### Survey of crystals of two elements: volume per atom and maximum zone-centre phonon frequency without LO shift

This table gives calculated volume per atom and maximum zone-centre phonon frequency without LO shift for 15 crystals of two elements. The method is r2SCAN, and the program is VASP 6.6.1.

<table>
<tr><th>crystal</th><th>volume per atom (Å³)</th><th>max. phonon at Γ, no LO shift (cm⁻¹)</th></tr>
<tr><td>LaC2 (I4/mmm)</td><td>17.1</td><td>1686.6</td></tr>
<tr><td>ThB12 (Fm-3m)</td><td>8.4</td><td>962.9</td></tr>
<tr><td>FeN (zinc blende)</td><td>9.3</td><td>659.3</td></tr>
<tr><td>SnO2 (fluorite)</td><td>10.9</td><td>542.3</td></tr>
<tr><td>SiGe (P-3m1)</td><td>21.3</td><td>481.9</td></tr>
<tr><td>CaF2 (Pnma)</td><td>12.3</td><td>428.1</td></tr>
<tr><td>TiSe (WC type)</td><td>17.1</td><td>285.1</td></tr>
<tr><td>LuN (rock salt)</td><td>13.4</td><td>252.8</td></tr>
<tr><td>Mg2Cu (antifluorite)</td><td>20.2</td><td>249.3</td></tr>
<tr><td>BiP (R3m)</td><td>26.1</td><td>235.2</td></tr>
<tr><td>IrSb3 (Im-3)</td><td>25.4</td><td>211.3</td></tr>
<tr><td>InHg (R-3m)</td><td>26.0</td><td>119.8</td></tr>
<tr><td>LaHg2 (P6/mmm)</td><td>26.6</td><td>117.5</td></tr>
<tr><td>Au3Sn (I4/mmm)</td><td>19.1</td><td>116.5</td></tr>
<tr><td>PbTe (P6_3/mmc)</td><td>43.1</td><td>101.4</td></tr>
</table>

The highest maximum zone-centre phonon frequency without LO shift belongs to LaC2 (1686.6 cm⁻¹), the lowest maximum zone-centre phonon frequency without LO shift to PbTe (101.4 cm⁻¹). As a rule, though not without exceptions, a higher maximum zone-centre phonon frequency without LO shift goes with a smaller volume per atom in this table.

The tendency does not hold for BiP and Au3Sn. The maximum zone-centre phonon frequency without LO shift of BiP is higher (235.2 cm⁻¹ against 116.5 cm⁻¹), but its volume per atom is larger (26.1 Å³ against 19.1 Å³). The trend also fails for LaC2 relative to SnO2. Although its maximum zone-centre phonon frequency without LO shift is higher (1686.6 cm⁻¹ versus 542.3 cm⁻¹), LaC2 has a volume per atom of 17.1 Å³, which is larger than the 10.9 Å³ of SnO2.